### Formation energy and maximum zone-centre phonon frequency without LO shift computed for a set of crystals of space group I-4m2

Below are the calculated formation energy and maximum zone-centre phonon frequency without LO shift of 19 crystals of space group I-4m2. The calculations used MACE-MPA-0 as implemented in MACE.

| crystal | formation energy (eV/atom) | max. phonon at Γ, no LO shift (cm⁻¹) |
|---|---|---|
| ZrSi2Ge3 | 0.18 | 307.62 |
| AlTlH4 | 0.09 | 1692.63 |
| FeCoPd2 | 0.00 | 209.60 |
| FeCoNi2 | −0.03 | 246.51 |
| NaAlH4 | −0.14 | 1806.27 |
| Al2GaSb3 | −0.17 | 292.04 |
| GeBiSbS4 | −0.17 | 232.61 |
| Ba2MnRuBi4 | −0.27 | 155.15 |
| Al5SbAs4 | −0.41 | 344.04 |
| BaNiCuSb2 | −0.47 | 168.38 |
| MgNiPCl | −0.53 | 418.11 |
| Al3AsP2 | −0.58 | 427.50 |
| LaGeSn | −0.59 | 189.98 |
| BaNiCuP2 | −0.65 | 273.82 |
| Zn4PbS5 | −0.68 | 295.04 |
| YGeSbS4 | −0.81 | 240.60 |
| HfTiSe4 | −1.04 | 149.92 |
| ZrNbGe2O8 | −2.42 | 819.93 |
| ZrGeO4 | −2.54 | 678.31 |

- Within this set, there is no evident tendency linking maximum zone-centre phonon frequency without LO shift with formation energy.
- The highest maximum zone-centre phonon frequency without LO shift in the table belongs to NaAlH4 (1806.27 cm⁻¹), the lowest to HfTiSe4 (149.92 cm⁻¹).
- The mean maximum zone-centre phonon frequency without LO shift is 912.50 cm⁻¹ for the 5 crystals that contain aluminium and 313.26 cm⁻¹ for all other entries.